# Table of lattice parameter b and mean nearest-neighbour distance, crystals of space group P-1 that contain phosphorus

The table below lists lattice parameter b and mean nearest-neighbour distance for 12 crystals of space group P-1 that contain phosphorus, calculated with PBEsol in VASP 6.6.1.

<table>
<tr><th>crystal</th><th>b (Å)</th><th>mean nearest-neighbour distance (Å)</th></tr>
<tr><td>SrV2P4O14</td><td>7.12</td><td>1.6154</td></tr>
<tr><td>Al2PO5</td><td>5.91</td><td>1.6657</td></tr>
<tr><td>RuP4</td><td>7.13</td><td>2.2098</td></tr>
<tr><td>CsP2H5O8</td><td>7.76</td><td>1.3301</td></tr>
<tr><td>Ca2MgP2H4O10</td><td>5.70</td><td>1.4852</td></tr>
<tr><td>NaP3H2O9</td><td>7.30</td><td>1.4655</td></tr>
<tr><td>Ag2PbP2O7</td><td>6.82</td><td>1.7285</td></tr>
<tr><td>In2PO5</td><td>6.37</td><td>1.7720</td></tr>
<tr><td>MnP4</td><td>5.77</td><td>2.1983</td></tr>
<tr><td>Zr7P4O8</td><td>6.66</td><td>2.1933</td></tr>
<tr><td>Sr2ZrHfP4</td><td>7.90</td><td>2.7079</td></tr>
<tr><td>PbBiP12</td><td>7.01</td><td>2.3448</td></tr>
</table>

Mean nearest-neighbour distance ranges from 1.3301 Å for CsP2H5O8 to 2.7079 Å for Sr2ZrHfP4. There is no discernible trend of mean nearest-neighbour distance with lattice parameter b among these entries. The lattice parameter b of Ca2MgP2H4O10 (5.70 Å) is close to that of MnP4 (5.77 Å). Their mean nearest-neighbour distance values, 1.4852 Å and 2.1983 Å, are not.